Ran 14 films that contain hafnium in MACE with MACE-MPA-0. The table lists the resulting mean nearest-neighbour distance and surface energy.

```
crystal         crystal structure    film  mean nearest-neighbour distance (Å)  surface energy (J/m²)
Hf2CrN3(10-10)              P-3m1   5.5 Å                                 2.02                  2.308
Hf2Ge(101)                 I4/mcm   8.2 Å                                 2.76                  1.830
Hf2Cd(001)                 I4/mmm  20.6 Å                                 3.08                  2.519
HfGeO4(100)                  Cmmm  13.0 Å                                 1.92                  0.655
HfSiTe(100)                P4/nmm   9.1 Å                                 2.68                  1.372
ZrHfTi4N6(100)               C2/m   4.6 Å                                 2.13                  2.724
Zr2HfN3(10-10)              P-3m1  11.1 Å                                 2.19                  2.315
HfTi3(110)                 P4/mmm   4.2 Å                                 2.67                  1.361
HfW(110)                CsCl type  11.6 Å                                 2.81                  2.210
HfPtSi(110)                  Pnma  10.0 Å                                 2.53                  2.002
HfTiNbN3(010)                Imm2   6.5 Å                                 2.14                  1.274
CeHfN2(110)                P4/mmm   4.8 Å                                 2.23                  0.672
Hf6CN5(100)                  C2/m  13.5 Å                                 2.22                  1.274
HfAs(11-20)              P6_3/mmc   7.5 Å                                 2.62                  1.310
```

In this table, mean nearest-neighbour distance does not track surface energy in any visible way. The surface energy of ZrHfTi4N6(100) is the highest here, 2.724 J/m². That of HfGeO4(100) is the lowest, 0.655 J/m².